## Longitudinal speed of sound, mean nearest-neighbour distance, Debye temperature and Young's modulus in crystals that contain iron

The table lists the longitudinal speed of sound, mean nearest-neighbour distance, Debye temperature and Young's modulus of 11 crystals that contain iron, calculated with MACE-MPA-0 in MACE 0.3.16.

| crystal | longitudinal speed of sound (km/s) | mean nearest-neighbour distance (Å) | elastic Debye temperature (K) | Young's modulus (GPa) |
|---|---|---|---|---|
| MnFePt6 (I4/mmm) | 4.58 | 2.773 | 312 | 249.43 |
| Fe3Co2Ni6Pt (Pm) | 5.57 | 2.491 | 433 | 224.07 |
| FeCoNi2 (P4mm) | 5.80 | 2.478 | 454 | 209.71 |
| FeNiS4 (P2/m) | 6.84 | 2.219 | 539 | 185.87 |
| ThAl8Fe4 (I4/mmm) | 6.16 | 2.617 | 484 | 184.96 |
| MgHf2CdFe4Re4 (P1) | 4.46 | 2.647 | 304 | 178.12 |
| FeCo3 (C2/m) | 5.22 | 2.482 | 384 | 152.59 |
| Fe3Pt2 (C2/m) | 4.35 | 2.617 | 286 | 152.48 |
| MnFe2Pd (P-6m2) | 4.62 | 2.522 | 331 | 128.09 |
| FeMo (CsCl type) | 5.08 | 2.593 | 275 | 99.63 |
| MgFeS2O8 (Amm2) | 5.99 | 1.577 | 495 | 92.62 |

- MnFePt6 has the largest mean nearest-neighbour distance in the table (2.773 Å), and MgFeS2O8 the smallest mean nearest-neighbour distance (1.577 Å).
- A higher longitudinal speed of sound generally goes with a smaller mean nearest-neighbour distance in this set.
- Comparing ThAl8Fe4 with FeCo3 gives a counterexample. The longitudinal speed of sound of ThAl8Fe4 (6.16 km/s) exceeds that of FeCo3 (5.22 km/s), while the mean nearest-neighbour distance of ThAl8Fe4 (2.617 Å) is larger than that of FeCo3 (2.482 Å).
- Another exception is found in MnFePt6 relative to Fe3Pt2: the longitudinal speed of sound is higher for MnFePt6 (4.58 km/s versus 4.35 km/s), whereas the mean nearest-neighbour distance is larger for MnFePt6 (2.773 Å versus 2.617 Å).

Not all of these crystals are necessarily accessible. Calculations of this kind do not decide the question, and some crystals exist only on paper.